Films that contain tellurium compared by electron affinity, band gap, mean nearest-neighbour distance and surface energy

For 12 films that contain tellurium the table gives electron affinity, band gap, mean nearest-neighbour distance and surface energy. The numbers were calculated with PBE, run in GPAW 26.7.0.

```
crystal            crystal structure    film  electron affinity (eV)  band gap (eV)  mean nearest-neighbour distance (Å)  surface energy (J/m²)
TeO3(100)                       Pnma   7.9 Å                   8.224           0.66                                1.886                  1.120
SnPbTeSe(11-20)                  R3m   6.7 Å                   3.990           0.49                                2.810                  0.337
MgTe(10-10)                 wurtzite   4.0 Å                   2.957           2.86                                2.739                  0.248
MgHg2Te2Se(100)                I-4m2   6.9 Å                   4.334           0.88                                2.738                  0.199
ZnTe(110)                zinc blende   4.4 Å                   3.072           2.33                                2.589                  0.191
CdTe(10-10)                 wurtzite  16.1 Å                   4.203           1.09                                2.817                  0.182
HgTe(10-10)                   P3_221   6.9 Å                   4.122           0.70                                2.746                  0.171
LiInTe2(11-20)                  P3m1   4.6 Å                   3.725           2.06                                2.706                  0.166
Ge2SnTe2Se(010)                   Cm   4.2 Å                   3.917           0.73                                2.738                  0.134
GaInTeSe(100)                     C2  12.7 Å                   4.285           0.80                                2.679                  0.067
As2Te3(100)                     C2/m   7.0 Å                   4.247           0.57                                2.737                  0.036
Be2Cd2TeS3(11-20)               P3m1   5.9 Å                   3.742           1.88                                2.271                 -0.014
```

TeO3(100) has the highest surface energy in the table, 1.120 J/m², while Be2Cd2TeS3(11-20) has the lowest, -0.014 J/m². In this table, mean nearest-neighbour distance and surface energy show no clear relation.